For 11 films that contain arsenic, the ionisation energy, electron affinity and band gap were computed with VASP using PBE+D3(BJ). The values are collected in the table below. The structures used here are those obtained from a preceding relaxation with PBEsol.

| crystal | crystal structure | film | ionisation energy (eV) | electron affinity (eV) | band gap (eV) |
|---|---|---|---|---|---|
| K2Be2AsP(11-20) | P-6m2 | 7.6 Å | 3.7 | 2.154 | 1.564 |
| Ga2SbAs(11-20) | R3m | 8.3 Å | 4.7 | 3.929 | 0.765 |
| Ga2In3SbAs4(100) | Imm2 | 8.5 Å | 4.7 | 3.939 | 0.759 |
| In2AsN(110) | – | 9 Å, N at the surface | 4.8 | 4.617 | 0.168 |
| GaAs(110) | zinc blende | 10.0 Å | 4.9 | 4.151 | 0.744 |
| AlGaInAs3(010) | Imm2 | 8.2 Å | 5.0 | 4.000 | 0.999 |
| Al2BiAs(11-20) | R3m | 4.2 Å | 5.0 | 3.546 | 1.502 |
| BeGeAs2(11-20) | R3m | 3.8 Å | 5.3 | 4.399 | 0.901 |
| Si15As2N18(0001) | – | 7 Å, As at the surface | 5.3 | 4.166 | 1.148 |
| Al2BSbAs2(100) | Imm2 | 3.9 Å | 5.4 | 3.798 | 1.562 |
| Al3AsP2(11-20) | P3m1 | 5.9 Å | 5.5 | 5.138 | 0.338 |

Crystals with a larger electron affinity tend to have a smaller band gap. Counter to this trend, the electron affinity of Si15As2N18(0001) (4.166 eV) is larger than that of Ga2SbAs(11-20) (3.929 eV), and yet the band gap of Si15As2N18(0001) (1.148 eV) is larger than that of Ga2SbAs(11-20) (0.765 eV). Within this set, Al3AsP2(11-20) shows the largest electron affinity and K2Be2AsP(11-20) the smallest.